**Computed effective hole mass, effective electron mass and band gap across crystals of space group R3m**

For this table we calculated the effective hole mass, effective electron mass and band gap of 16 crystals of space group R3m, using PBEsol as implemented in Quantum ESPRESSO 7.5.

| crystal | hole mass (mₑ) | electron mass (mₑ) | band gap (eV) |
|---|---|---|---|
| ZnCd4Te4Se | 0.1 | 0.053 | 0.4 |
| Hf2NiPtSn2 | 0.5 | 0.782 | 0.6 |
| Ga3AlAs4 | 0.1 | 0.041 | 0.6 |
| CdSnS2 | 0.6 | 0.515 | 0.7 |
| Mg2Cd2HgS5 | 0.3 | 0.132 | 0.8 |
| NbAg3Te3S | 0.4 | 1.032 | 0.9 |
| ZrSi3C4 | 0.7 | 0.632 | 1.1 |
| Zn5Se4S | 0.2 | 0.107 | 1.3 |
| CuTeCN | 0.3 | 0.673 | 1.3 |
| MgZn3Se4 | 0.3 | 0.108 | 1.4 |
| Zn3BeTe4 | 0.2 | 0.114 | 1.6 |
| Be4CdSe2S3 | 0.6 | 0.417 | 2.0 |
| ScBN2 | 2.6 | 1.275 | 2.5 |
| Al2GaB2N5 | 0.7 | 0.403 | 2.6 |
| ZrHfSn2O6 | 0.9 | 0.387 | 2.6 |
| MgSc2O4 | 1.0 | 0.811 | 2.9 |

There is a general trend in the table for the effective electron mass to be larger where the effective hole mass is larger. One exception is ZrHfSn2O6. Its effective hole mass is larger than that of NbAg3Te3S (0.9 mₑ against 0.4 mₑ), yet its effective electron mass is smaller (0.387 mₑ against 1.032 mₑ). Averaged over the 3 crystals that contain nitrogen, the effective hole mass is 1.2 mₑ. For the remaining crystals it is 0.5 mₑ.

Measured band gaps are usually larger than those calculated with PBEsol.